### Crystals that contain silicon: band gaps

What follows is a table of band gaps for 6 crystals that contain silicon, computed with LDA in PySCF 2.15.1. The crystal structures themselves had been relaxed beforehand with a different method, r2SCAN. I should add that the mean atomic mass was not calculated in the runs. You get it from the formula alone.

| crystal | structure | mean atomic mass (u) | band gap (eV) |
|---|---|---|---|
| SiO2 | P3_221 | 20.0 | 5.7 |
| SiC | P6_3mc | 20.0 | 2.3 |
| MoSi2 | I4/mmm | 50.7 | 0.0 |
| RuMo2Si6 | P-3m1 | 51.3 | 0.0 |
| SiSe2 | P3_221 | 62.0 | 1.6 |
| Pt6SiGeSn | P-6 | 154.4 | 0.0 |

On the whole, the mean atomic mass goes down as the band gap goes up: where the band gap is larger, the mean atomic mass is mostly lower. The tendency does not hold for SiSe2 and MoSi2. Although SiSe2 has a larger band gap (1.6 eV against 0.0 eV), its mean atomic mass (62.0 u) is higher than that of MoSi2 (50.7 u).

As a rule, band gaps from LDA come out smaller than those from measurements.